Computed density of states near the Fermi level, outward shift of the neighbours and maximum shift of a host atom, tin vacancies

Below are density of states near the Fermi level, outward shift of the neighbours and maximum shift of a host atom of 12 tin vacancies. All values come from PBEsol calculations run in VASP 6.6.1.

```
crystal    crystal structure                                      defect  DOS within 0.4 eV of the Fermi level (states/eV per atom)  mean outward shift of neighbours (Å)  max. shift of a host atom (Å)
Zr3Sn                  Pm-3n                Sn vacancy, cell of 31 atoms                                                       1.27                                   0.0                           0.01
TiFe2Sn              Heusler                Sn vacancy, cell of 31 atoms                                                       0.87                                  -0.1                           0.11
Sc3SnC                 Pm-3m                Sn vacancy, cell of 34 atoms                                                       0.62                                   0.0                           0.04
SnSb               rock salt                Sn vacancy, cell of 31 atoms                                                       0.52                                   0.0                           0.01
Al3Ni4Sn               Im-3m                Sn vacancy, cell of 31 atoms                                                       0.46                                  -0.1                           0.08
Zr2SnC              P6_3/mmc                Sn vacancy, cell of 31 atoms                                                       0.45                                   0.0                           0.06
MnAuSn          half-Heusler                Sn vacancy, cell of 23 atoms                                                       0.39                                   0.0                           0.03
TaSnS2              P6_3/mmc                Sn vacancy, cell of 31 atoms                                                       0.37                                   0.0                           0.05
Sn                   diamond                Sn vacancy, cell of 31 atoms                                                       0.34                                  -0.7                           0.66
Ag12Sn3Sb               Pmm2  Sn vacancy (site 1 of 3), cell of 31 atoms                                                       0.28                                  -0.1                           0.08
Si2Sn                   P3m1  Sn vacancy (site 2 of 4), cell of 35 atoms                                                       0.23                                  -0.7                           0.82
Si3Ge5Sn2                R3m  Sn vacancy (site 1 of 2), cell of 29 atoms                                                       0.22                                  -0.7                           2.13
```

The density of states near the Fermi level is highest for the Sn vacancy in Zr3Sn and lowest for the Sn vacancy in Si3Ge5Sn2, at 1.27 states/eV per atom and 0.22 states/eV per atom. Where the maximum shift of a host atom is larger, the density of states near the Fermi level is lower in most cases. The Sn vacancy in TiFe2Sn and the Sn vacancy in MnAuSn run against this: the Sn vacancy in TiFe2Sn has the larger maximum shift of a host atom (0.11 Å against 0.03 Å), yet its density of states near the Fermi level is higher, 0.87 states/eV per atom against 0.39 states/eV per atom.